**Mean nearest-neighbour distance and band gap across crystals of space group Cmc2_1**

Below are mean nearest-neighbour distance and band gap of 12 crystals of space group Cmc2_1. None of the values is measured. They were computed in GPAW with PBEsol.

```json
[
  {"crystal": "NbAlO4", "mean nearest-neighbour distance (Å)": 1.8294, "band gap (eV)": 3.1},
  {"crystal": "ScAl2N3", "mean nearest-neighbour distance (Å)": 1.9256, "band gap (eV)": 2.8},
  {"crystal": "Al3PN2", "mean nearest-neighbour distance (Å)": 1.9859, "band gap (eV)": 2.4},
  {"crystal": "MgGeO2", "mean nearest-neighbour distance (Å)": 1.9439, "band gap (eV)": 1.7},
  {"crystal": "Zn2CdS3", "mean nearest-neighbour distance (Å)": 2.3534, "band gap (eV)": 1.7},
  {"crystal": "AlGa2P3", "mean nearest-neighbour distance (Å)": 2.3673, "band gap (eV)": 1.5},
  {"crystal": "MnSe", "mean nearest-neighbour distance (Å)": 2.4583, "band gap (eV)": 1.3},
  {"crystal": "Zn2CdO3", "mean nearest-neighbour distance (Å)": 2.0036, "band gap (eV)": 0.2},
  {"crystal": "MoP2", "mean nearest-neighbour distance (Å)": 2.2672, "band gap (eV)": 0.0},
  {"crystal": "CdHg2Se3", "mean nearest-neighbour distance (Å)": 2.6411, "band gap (eV)": 0.0},
  {"crystal": "Pd3PtSi4", "mean nearest-neighbour distance (Å)": 2.4319, "band gap (eV)": 0.0},
  {"crystal": "BaCuF4", "mean nearest-neighbour distance (Å)": 2.0953, "band gap (eV)": 0.0}
]
```

The mean nearest-neighbour distance spans from 1.8294 Å for NbAlO4 to 2.6411 Å for CdHg2Se3. Sorting by mean nearest-neighbour distance roughly reverses the order by band gap. The crystals with a larger mean nearest-neighbour distance mostly show a smaller band gap. MnSe goes against this trend. Its mean nearest-neighbour distance is larger than that of MoP2, 2.4583 Å against 2.2672 Å. Yet its band gap is larger, 1.3 eV against 0.0 eV. Al3PN2 and Zn2CdO3 have nearly the same mean nearest-neighbour distance: 1.9859 Å and 2.0036 Å. Their band gaps differ clearly: 2.4 eV and 0.2 eV.

Band gaps calculated with PBEsol are usually smaller than measured ones.